# Crystals that contain strontium: calculated volume per atom and density of states near the Fermi level

For 11 crystals that contain strontium, volume per atom and density of states near the Fermi level were computed using PBEsol in VASP 6.6.1, and the results are collected below.

| crystal | structure | volume per atom (Å³) | DOS within 0.2 eV of the Fermi level (states/eV per atom) |
|---|---|---|---|
| SrCoCO2 | P4/mmm | 11.362 | 0.65 |
| SrRhPbO4 | I4mm | 13.553 | 0.56 |
| SrSc2NbO6 | R32 | 12.576 | 0.49 |
| Sr2NbSnO6 | P4/m | 13.473 | 0.34 |
| SrPtGe3 | I4mm | 20.252 | 0.32 |
| SrTi2SnS6 | P4/mmm | 20.740 | 0.29 |
| SrAu4P2 | R-3m | 19.245 | 0.23 |
| Sr2ZrTiS6 | P4/mmm | 22.707 | 0.16 |
| SrSnBi2O6 | Fm-3m | 16.005 | 0.16 |
| SrIn2 | P6_3/mmc | 28.690 | 0.15 |
| SrZnO2 | P4/mmm | 13.744 | 0.09 |

Of all entries, SrCoCO2 has the highest density of states near the Fermi level (0.65 states/eV per atom) and SrZnO2 the lowest (0.09 states/eV per atom). Sorting by volume per atom puts the crystals roughly, but not strictly, in order of falling density of states near the Fermi level.

SrTi2SnS6 and SrZnO2 go against this: SrTi2SnS6 has the larger volume per atom (20.740 Å³ against 13.744 Å³), yet its density of states near the Fermi level is higher, 0.29 states/eV per atom against 0.09 states/eV per atom. The volume per atom hardly separates SrRhPbO4 (13.553 Å³) from SrZnO2 (13.744 Å³), yet the density of states near the Fermi level does: 0.56 states/eV per atom against 0.09 states/eV per atom.

Calculations of this kind do not show whether all of these crystals can be made. Some exist only on paper.